### Calculated band gap and effective hole mass of crystals of space group C2/m

For 18 crystals of space group C2/m, the band gap and effective hole mass were calculated in Quantum ESPRESSO 7.5 with PBE. The results are tabulated here. The column of mean atomic mass comes from the chemical formula alone.

```json
[
  {"crystal": "LiNbO3", "band gap (eV)": 3.6, "hole mass (mₑ)": 1.7, "mean atomic mass (u)": 29.6},
  {"crystal": "NaCu7O4", "band gap (eV)": 0.8, "hole mass (mₑ)": 1.1, "mean atomic mass (u)": 44.3},
  {"crystal": "Li2ZrNiO4", "band gap (eV)": 1.2, "hole mass (mₑ)": 1.5, "mean atomic mass (u)": 28.5},
  {"crystal": "NaBiO2", "band gap (eV)": 1.6, "hole mass (mₑ)": 5.1, "mean atomic mass (u)": 66.0},
  {"crystal": "Sc2Si2O7", "band gap (eV)": 4.3, "hole mass (mₑ)": 3.3, "mean atomic mass (u)": 23.5},
  {"crystal": "Cd2SeSO8", "band gap (eV)": 2.0, "hole mass (mₑ)": 1.9, "mean atomic mass (u)": 38.7},
  {"crystal": "TiO2", "band gap (eV)": 2.8, "hole mass (mₑ)": 3.7, "mean atomic mass (u)": 26.6},
  {"crystal": "Y6GaInN8", "band gap (eV)": 0.9, "hole mass (mₑ)": 0.6, "mean atomic mass (u)": 51.9},
  {"crystal": "Y6AlGaN8", "band gap (eV)": 0.6, "hole mass (mₑ)": 0.5, "mean atomic mass (u)": 46.4},
  {"crystal": "Mg3SnPb2Se6", "band gap (eV)": 0.7, "hole mass (mₑ)": 0.2, "mean atomic mass (u)": 90.0},
  {"crystal": "MgSnC2N4", "band gap (eV)": 0.5, "hole mass (mₑ)": 0.4, "mean atomic mass (u)": 27.9},
  {"crystal": "Mg8ZnCdO10", "band gap (eV)": 2.6, "hole mass (mₑ)": 2.0, "mean atomic mass (u)": 26.6},
  {"crystal": "AlGa3In2N6", "band gap (eV)": 0.7, "hole mass (mₑ)": 0.6, "mean atomic mass (u)": 45.8},
  {"crystal": "MgTiO3", "band gap (eV)": 2.8, "hole mass (mₑ)": 2.6, "mean atomic mass (u)": 24.0},
  {"crystal": "RbKLa2S4", "band gap (eV)": 2.7, "hole mass (mₑ)": 0.8, "mean atomic mass (u)": 66.3},
  {"crystal": "Ba2LaNbSe6", "band gap (eV)": 0.4, "hole mass (mₑ)": 1.2, "mean atomic mass (u)": 98.0},
  {"crystal": "AgPS3", "band gap (eV)": 1.3, "hole mass (mₑ)": 1.3, "mean atomic mass (u)": 47.0},
  {"crystal": "YSc9Ga2N12", "band gap (eV)": 0.4, "hole mass (mₑ)": 0.4, "mean atomic mass (u)": 33.4}
]
```

Mg3SnPb2Se6 sits at the bottom in effective hole mass with 0.2 mₑ. NaBiO2 sits at the top with 5.1 mₑ. Where the effective hole mass is larger, the band gap is usually larger too.

Compare NaBiO2 and LiNbO3: effective hole mass 5.1 mₑ against 1.7 mₑ, band gap 1.6 eV against 3.6 eV. Despite the larger effective hole mass, NaBiO2 has the smaller band gap. The same holds for Li2ZrNiO4 against RbKLa2S4: effective hole mass 1.5 mₑ against 0.8 mₑ, hence larger for Li2ZrNiO4, while the band gap of Li2ZrNiO4 (1.2 eV) is smaller than the 2.7 eV of RbKLa2S4. Averaged over the 9 crystals that contain oxygen, the effective hole mass is 2.5 mₑ. Averaged over the others, it is 0.7 mₑ.